The numbers below are calculated, not measured. They give volume per atom and density for 10 crystals of space group Pnma, from PET-OMAD-S runs in UPET. The mean atomic mass follows from the formula alone. The calculations don't give it.

\begin{tabular}{lrrr}
\hline
crystal & volume per atom (Å³) & density (g/cm³) & mean atomic mass (u) \\
\hline
Pd3P & 14.197 & 10.2 & 88 \\
CaCO3 & 12.301 & 2.7 & 20 \\
WPO5 & 14.200 & 4.9 & 42 \\
SrCO3 & 14.144 & 3.5 & 30 \\
AgAuS & 19.912 & 9.4 & 112 \\
Ta2P3 & 15.529 & 9.7 & 91 \\
BaCO3 & 16.504 & 4.0 & 39 \\
TiNiSi & 12.805 & 5.8 & 45 \\
YAl3Ni & 17.096 & 4.4 & 46 \\
CsSrBr3 & 39.432 & 3.9 & 92 \\
\hline
\end{tabular}

- The largest volume per atom in the table belongs to CsSrBr3 (39.432 Å³). The smallest belongs to CaCO3 (12.301 Å³).
- If you sort by mean atomic mass, the volume per atom mostly rises along with it. A higher mean atomic mass tends to mean a larger volume per atom.
- BaCO3 and Pd3P are a counterexample. With 88 u against 39 u, Pd3P has the higher mean atomic mass. But its volume per atom is smaller: 14.197 Å³, against 16.504 Å³ for BaCO3.
- There is a further exception in Ta2P3 and YAl3Ni. Ta2P3 has the higher mean atomic mass (91 u against 46 u), but its volume per atom of 15.529 Å³ is smaller than the 17.096 Å³ of YAl3Ni.
- Compare Ta2P3 and CsSrBr3. Their mean atomic masses are close, 91 u and 92 u. Their volumes per atom, 15.529 Å³ and 39.432 Å³, are clearly apart.